**Density and lattice parameter a of selected crystals of space group P6_3/m that contain nitrogen**

Using UPET 0.3.1 at the PET-MAD-S 1.6 level, the density and lattice parameter a were obtained for 6 crystals of space group P6_3/m that contain nitrogen. They are listed below.

| crystal | density (g/cm³) | a (Å) |
|---|---|---|
| Si3N4 | 3.2 | 7.609 |
| Ba3GaN3 | 5.5 | 7.979 |
| Ge3N4 | 5.3 | 8.044 |
| Ga3NO3 | 4.9 | 8.211 |
| Sn3N4 | 5.8 | 8.868 |
| Si3As3N | 3.7 | 9.301 |

- The density and the lattice parameter a appear unrelated for these crystals.
- Of all the entries, Si3As3N has the largest lattice parameter a, at 9.301 Å. The smallest is that of Si3N4, at 7.609 Å.
- The lattice parameter a increases steadily down the group in Si3N4 7.609 Å, Ge3N4 8.044 Å, Sn3N4 8.868 Å.